The table below lists the electron affinity and minimum direct gap of 20 films that contain bismuth, all calculated with r2SCAN in GPAW.

| crystal | crystal structure | film | electron affinity (eV) | minimum direct gap (eV) |
|---|---|---|---|---|
| NbSi2BiO8(100) | I-4m2 | 10.2 Å | 4.7 | 1.95 |
| BiVO4(110) | I4_1/amd | 5.2 Å | 4.4 | 3.64 |
| BiSeI(010) | Pnma | 6.3 Å | 4.1 | 1.68 |
| Al2GaBi3(010) | Imm2 | 20.2 Å | 4.1 | 0.28 |
| BiSI(010) | Pnma | 6.2 Å | 4.0 | 1.82 |
| Ge2BiSbTe5(010) | Cm | 12.1 Å | 4.0 | 0.79 |
| BiS2(001) | C2/m | 4.4 Å | 3.9 | 1.90 |
| TiCoBi(110) | half-Heusler | 8.4 Å | 3.9 | 0.42 |
| TlBi(110) | zinc blende | 4.8 Å | 3.9 | 0.89 |
| InBiTe2(11-20) | R-3m | 9.0 Å | 3.9 | 0.53 |
| ZrCoBi(110) | half-Heusler | 8.8 Å | 3.8 | 0.41 |
| Na3BiO4(010) | P2/c | 13.4 Å | 3.4 | 1.54 |
| KBiS2(11-20) | R-3m | 6.2 Å | 3.3 | 0.97 |
| CuBiSeO(100) | P4/nmm | 3.9 Å | 3.3 | 0.70 |
| Bi2TeO2(101) | I4/mmm | 11.4 Å | 3.3 | 1.10 |
| BiPO4(001) | Cmcm | 10.8 Å | 3.1 | 4.45 |
| KMgBi(100) | P4/nmm | 12.2 Å | 2.8 | 0.84 |
| Na3Bi(0001) | P6_3/mmc | 9.6 Å | 2.3 | 0.55 |
| NaBiF4(11-20) | R-3m | 4.0 Å | 1.9 | 5.12 |
| CsNa2Bi(110) | Heusler | 5.7 Å | 1.7 | 0.37 |

Sorting by electron affinity leaves the minimum direct gap without a clear pattern. NbSi2BiO8(100) stands out with the largest electron affinity in the table (4.7 eV), and CsNa2Bi(110) has the smallest electron affinity (1.7 eV).